We consider 11 crystals that contain oxygen. Their density of states near the Fermi level, density and band gap were calculated with VASP 6.6.1 at the SCAN level and are listed below.

| crystal | structure | DOS within 0.2 eV of the Fermi level (states/eV per atom) | density (g/cm³) | band gap (eV) |
|---|---|---|---|---|
| Ca2TiNbO6 | P4/mmm | 0.19 | 4.342 | 0.00 |
| Ba2TiNbO6 | P4/mmm | 0.21 | 6.403 | 0.00 |
| Ba2ZrNbO6 | Fm-3m | 0.23 | 6.395 | 0.00 |
| BaNbO3 | cubic perovskite | 0.26 | 6.551 | 0.00 |
| TaO | Pm-3m | 0.26 | 13.288 | 0.00 |
| CsLaTa2O6 | Fm-3m | 0.29 | 8.969 | 0.00 |
| CuScO2 | P4/mmm | 0.29 | 5.613 | 0.00 |
| LaFeO3 | cubic perovskite | 0.29 | 6.878 | 0.00 |
| InHgO2 | P6_3/mmc | 0.36 | 9.080 | 0.00 |
| TaCdO3 | cubic perovskite | 0.38 | 8.967 | 0.00 |
| Sr3ZnO | Pm-3m | 0.91 | 4.193 | 0.00 |

In this table, the density of states near the Fermi level and the density show no clear relation. Separating the 3 crystals that contain tantalum from the others gives mean densities of 10.408 g/cm³ and 6.182 g/cm³, respectively.